# Mean nearest-neighbour distance and density of crystals that contain strontium

This table gathers calculated values of mean nearest-neighbour distance and density for 8 crystals that contain strontium. The calculations used MACE-MPA-0 and were run in MACE 0.3.16.

| crystal | mean nearest-neighbour distance (Å) | density (g/cm³) |
|---|---|---|
| SrPd5 (P6/mmm) | 2.80 | 8.90 |
| BaSrO2 (P4/mmm) | 2.70 | 5.38 |
| SrGa2As2 (P2_1/c) | 2.63 | 5.01 |
| SrLa4PbO8 (Amm2) | 2.40 | 6.48 |
| BaSr3Sn4O12 (P-42m) | 2.20 | 6.34 |
| Sr2ZrHfO6 (Pmna) | 2.19 | 6.33 |
| SrNbO3 (P4/mbm) | 2.17 | 5.64 |
| Sr2LaIrO6 (R-3) | 2.14 | 6.59 |

Among these crystals, SrPd5 has the highest density (8.90 g/cm³) and SrGa2As2 the lowest (5.01 g/cm³). The density does not follow the mean nearest-neighbour distance in any obvious way here.